### Crystals of three elements: band gap and effective electron mass

The table lists band gap and effective electron mass for 11 crystals of three elements, calculated with r2SCAN in Quantum ESPRESSO 7.5. The geometries of the crystals come from an earlier relaxation with PBE.

| crystal | structure | band gap (eV) | electron mass (mₑ) |
|---|---|---|---|
| Ca3Mn2O7 | Cmcm | 0.38 | 0.62 |
| AgAu3S2 | C2/m | 0.44 | 0.29 |
| Sc2CS | P3m1 | 1.54 | 1.19 |
| MnCdS2 | Cm | 1.77 | 0.23 |
| Na2ZnO2 | Ibam | 1.90 | 0.32 |
| SrTiO3 | cubic perovskite | 2.33 | 0.62 |
| Na3BrO | Pm-3m | 2.39 | 0.32 |
| LiAgCl2 | Pmn2_1 | 2.79 | 0.44 |
| Na2ZnS2 | Ibam | 2.94 | 0.27 |
| NbAlO4 | I4_1/a | 3.36 | 1.91 |
| BaLiF3 | cubic perovskite | 7.38 | 0.60 |

No clear connection between effective electron mass and band gap can be seen among these crystals. The band gap ranges from 0.38 eV for Ca3Mn2O7 to 7.38 eV for BaLiF3.